Scope: 8 nitrogen vacancies in crystals that contain nitrogen. Quantities: maximum shift of a host atom, defect formation energy and outward shift of the neighbours. Method: MACE-MPA-0, run in MACE 0.3.16.

```json
[
  {"crystal": "SiGe5N8", "crystal structure": "F-43m", "defect": "N vacancy (next to 4 Ge), cell of 27 atoms", "max. shift of a host atom (Å)": 0.15, "defect formation energy (eV)": 2.063, "mean outward shift of neighbours (Å)": -0.031},
  {"crystal": "GaN", "crystal structure": "rock salt", "defect": "N vacancy, cell of 31 atoms", "max. shift of a host atom (Å)": 0.01, "defect formation energy (eV)": 2.445, "mean outward shift of neighbours (Å)": 0.012},
  {"crystal": "HfTi3CN3", "crystal structure": "R3m", "defect": "N vacancy (site 3 of 3), cell of 31 atoms", "max. shift of a host atom (Å)": 0.08, "defect formation energy (eV)": 2.780, "mean outward shift of neighbours (Å)": 0.079},
  {"crystal": "HfNbCN", "crystal structure": "R3m", "defect": "N vacancy, cell of 27 atoms", "max. shift of a host atom (Å)": 0.05, "defect formation energy (eV)": 2.567, "mean outward shift of neighbours (Å)": 0.041},
  {"crystal": "Zr2AlN", "crystal structure": "P6_3/mmc", "defect": "N vacancy, cell of 31 atoms", "max. shift of a host atom (Å)": 0.05, "defect formation energy (eV)": 4.059, "mean outward shift of neighbours (Å)": 0.024},
  {"crystal": "Ga2AsN", "crystal structure": "Cm", "defect": "N vacancy (site 1 of 4), cell of 31 atoms", "max. shift of a host atom (Å)": 0.91, "defect formation energy (eV)": 1.252, "mean outward shift of neighbours (Å)": 0.213},
  {"crystal": "GaInN2", "crystal structure": "P3m1", "defect": "N vacancy (site 4 of 8), cell of 47 atoms", "max. shift of a host atom (Å)": 0.19, "defect formation energy (eV)": 1.097, "mean outward shift of neighbours (Å)": -0.129},
  {"crystal": "V2N", "crystal structure": "P-31m", "defect": "N vacancy (site 1 of 2), cell of 26 atoms", "max. shift of a host atom (Å)": 0.03, "defect formation energy (eV)": 3.191, "mean outward shift of neighbours (Å)": -0.003}
]
```

The defect formation energy ranges from 1.097 eV for the N vacancy in GaInN2 to 4.059 eV for the N vacancy in Zr2AlN. Sorting by maximum shift of a host atom shows a tendency: a larger maximum shift of a host atom is usually paired with a lower defect formation energy.

One exception is the N vacancy in Zr2AlN against the N vacancy in GaN: the N vacancy in Zr2AlN has the larger maximum shift of a host atom (0.05 Å against 0.01 Å), yet its defect formation energy is higher (4.059 eV against 2.445 eV). Mean defect formation energy: 1.598 eV for the 3 crystals that contain gallium, 2.932 eV for the rest.